## Values of formation energy and lattice parameter c for crystals of space group P4_2/mnm that contain arsenic

The following 7 crystals of space group P4_2/mnm that contain arsenic are shown with formation energy and lattice parameter c. The calculations used PBE and were run in VASP 6.6.1. The mean atomic mass comes from the chemical formula, not from the calculations.

| crystal | formation energy (eV/atom) | mean atomic mass (u) | c (Å) |
|---|---|---|---|
| DyNi4As2 | -0.63 | 78.2 | 3.78 |
| HoMn4As2 | -0.42 | 76.4 | 3.82 |
| TbFe4As2 | -0.43 | 76.0 | 3.84 |
| LaNi4As2 | -0.58 | 74.8 | 3.80 |
| YNi4As2 | -0.63 | 67.6 | 3.78 |
| ScNi4As2 | -0.58 | 61.4 | 3.76 |
| CrFe4As2 | 0.02 | 60.7 | 3.87 |

The lattice parameter c is largest for CrFe4As2 (3.87 Å) and smallest for ScNi4As2 (3.76 Å). In general, the larger the lattice parameter c, the higher the formation energy. DyNi4As2 and ScNi4As2 go against this. The lattice parameter c of DyNi4As2 is larger, 3.78 Å against 3.76 Å. Yet its formation energy is lower, -0.63 eV/atom against -0.58 eV/atom.